Computed values of density and volume per atom in crystals that contain iron

This table covers 11 crystals that contain iron. For each crystal it gives density and volume per atom. The values come from PBEsol calculations run in the unnamed plane-wave code.

```
crystal              density (g/cm³)  volume per atom (Å³)
MnFe2Ni9 (P-3m1)                9.00                 10.68
MnFe2Co8Pt (Pmm2)              10.54                 10.94
Fe4WTeO12 (Cmmm)                6.96                  9.63
Fe4Co3Pd (P4/mmm)               9.08                 11.58
Li2FeCoO4 (R-3m)                5.05                  7.91
Al2Fe6C (P4/mmm)                6.89                 10.75
Fe4CoNi2Pt (P4/mmm)            10.77                 11.46
MnFe2O4 (F-43m)                 5.37                 10.19
La3Ti2FeO9 (P4/mmm)             6.80                 11.59
FeIr3Sn4 (R3)                  13.59                 16.91
Mn2FeAgO6 (R3)                  6.05                 10.15
```

- The density ranges from 5.05 g/cm³ for Li2FeCoO4 to 13.59 g/cm³ for FeIr3Sn4.
- In this table, a larger volume per atom tends to go with a higher density. The tendency has exceptions.
- La3Ti2FeO9 and MnFe2Ni9 are an example of an exception. Although the volume per atom of La3Ti2FeO9 is larger, at 11.59 Å³ against 10.68 Å³, its density is lower, at 6.80 g/cm³ against 9.00 g/cm³.
- Another exception is MnFe2O4 compared with Fe4WTeO12. MnFe2O4 has the larger volume per atom, at 10.19 Å³ against 9.63 Å³. Its density is nonetheless lower, at 5.37 g/cm³ against 6.96 g/cm³.
- To obtain the density in g/cm³, divide the mean atomic mass in u by the volume per atom in Å³. Then multiply the result by 1.6605.
- MnFe2Co8Pt and Al2Fe6C stand close together in volume per atom, at 10.94 Å³ and 10.75 Å³. In density they are clearly apart, at 10.54 g/cm³ and 6.89 g/cm³.
- The mean density is 6.05 g/cm³ for the 5 crystals that contain oxygen and 9.98 g/cm³ for all others.